# Screening results: Fermi velocities for crystals that contain tellurium

For this screening we calculated the Fermi velocities of 11 crystals that contain tellurium using r2SCAN as implemented in GPAW 26.7.0, and the results are collected in the table. The geometries used here come from an earlier relaxation with PBE. One column, the mean atomic mass, is simply worked out from the formula rather than calculated.

| crystal | structure | mean atomic mass (u) | mean Fermi velocity (×10⁵ m/s) |
|---|---|---|---|
| Cd2TeO | P3m1 | 92.1 | 3.6 |
| Pd2TeSe | P-6m2 | 104.9 | 5.1 |
| InCuTe2 | P4/mmm | 108.4 | 6.7 |
| AgTe | zinc blende | 117.7 | 5.6 |
| CdTe | rock salt | 120.0 | 5.0 |
| SnTe | WC type | 123.2 | 6.7 |
| ScAuTe2 | R3m | 124.3 | 2.4 |
| YAuTe2 | R3m | 135.3 | 2.0 |
| Hg2TeS | P4/mmm | 140.2 | 6.3 |
| InAuTe2 | R3m | 141.7 | 3.9 |
| HgTe | rock salt | 164.1 | 7.3 |

There is no clear link between the mean atomic mass and the Fermi velocity in these results.